Results for crystals of two elements: density and volume per atom

Calculations with BLYP+D3 in VASP gave the density and volume per atom listed here for 13 crystals of two elements. The mean atomic mass was not a calculated result but followed from the formula.

```
crystal     structure  density (g/cm³)  volume per atom (Å³)  mean atomic mass (u)
WC            WC type            15.23                  10.7                  97.9
InTe        rock salt             6.15                  32.7                 121.2
In2Au    antifluorite             9.28                  25.4                 142.2
HgS       zinc blende             7.36                  26.3                 116.3
ZrO2           Pca2_1             5.83                  11.7                  41.1
SiC       zinc blende             3.14                  10.6                  20.0
HgSe      zinc blende             7.78                  29.8                 139.8
Cu2O            Pn-3m             5.90                  13.4                  47.7
CdO         rock salt             7.60                  14.0                  64.2
MgTe         wurtzite             3.81                  33.1                  76.0
Li2Se    antifluorite             3.11                  16.5                  31.0
CdTe      zinc blende             5.63                  35.4                 120.0
TiO2         I4_1/amd             3.80                  11.6                  26.6
```

As a tendency, crystals with a higher mean atomic mass also showed a higher density. A counterexample was CdTe compared with CdO. Its mean atomic mass of 120.0 u exceeded the 64.2 u of CdO, but its density of 5.63 g/cm³ was lower than the 7.60 g/cm³ of CdO.

Although the atoms of CdTe were heavier, its volume per atom of 35.4 Å³, against 14.0 Å³ for CdO, made it the less dense of the two. InTe and WC likewise departed from the tendency. With 121.2 u, InTe had a higher mean atomic mass than WC, which had 97.9 u, but the density of InTe (6.15 g/cm³) was lower than that of WC (15.23 g/cm³). InTe was less dense than WC although its atoms were heavier, because they took up more room (32.7 Å³ per atom against 10.7 Å³). At the top of the range in density stood WC with 15.23 g/cm³, and at the bottom Li2Se with 3.11 g/cm³.